## Results for point defects in crystals that contain selenium: distance to the site's neighbours and maximum atomic spin moment

Listed below are the calculated distance to the site's neighbours and maximum atomic spin moment of 8 point defects in crystals that contain selenium. All values come from r2SCAN+D3(BJ) calculations carried out in VASP.

```
crystal	crystal structure	defect	mean distance to neighbours (Å)	max. spin moment of an atom (μB)
WMoSeS3	P3m1	Fe-doped, cell of 24 atoms	2.3532	2.43
Sn3Se4S2	P-3m1	P-doped, cell of 36 atoms	2.5904	0.28
CdPSe3	R-3	12.5% S	2.3476	0.17
Al2TeSe	P6_3mc	Sb-doped, cell of 32 atoms	2.6127	0.17
SnSe2	CdI2 type	11.1% V	2.5682	1.53
PtSnSe2S2	P3m1	P-doped, cell of 36 atoms	2.3200	0.21
SiSe2	P2_1/c	6.25% Cl	2.6316	0.26
WSeS	P-6m2	Fe-doped, cell of 24 atoms	2.3755	2.57
```

Knowing the maximum atomic spin moment of a crystal in this table gives no clear indication of its distance to the site's neighbours. The 4 crystals that contain sulfur have a mean distance to the site's neighbours of 2.4098 Å, while the others have a mean of 2.5400 Å.